The following table gives the band gap and density for 12 crystals of three elements. The values are results of PBEsol calculations run in the unnamed plane-wave code.

| crystal | structure | band gap (eV) | density (g/cm³) |
|---|---|---|---|
| KMgF3 | Cmmm | 7.1 | 3.1 |
| ScOF | P2_1/c | 4.6 | 3.9 |
| BaTiO3 | Cm | 2.3 | 6.1 |
| RbTlF3 | Fm-3m | 1.8 | 5.5 |
| Y2AlN3 | Cmc2_1 | 1.6 | 4.7 |
| HgSb2O6 | P-31m | 0.5 | 7.5 |
| ZnGeAs2 | chalcopyrite | 0.2 | 5.3 |
| VPbO3 | cubic perovskite | 0.0 | 8.9 |
| AlNi4Bi | Cmmm | 0.0 | 9.5 |
| Cr2GeC | P6_3/mmc | 0.0 | 7.2 |
| Ti3AlC | Pm-3m | 0.0 | 4.3 |
| YTaN3 | R3c | 0.0 | 8.2 |

For the rest of the table the mean band gap is 0.5 eV, whereas for the 3 crystals that contain fluorine it is 4.5 eV. Crystals with a larger band gap tend to have a lower density, although the relation is not strict. A counterexample is provided by BaTiO3 and Ti3AlC. The former has the larger band gap, 2.3 eV as opposed to 0.0 eV, but the higher density, 6.1 g/cm³ as opposed to 4.3 g/cm³.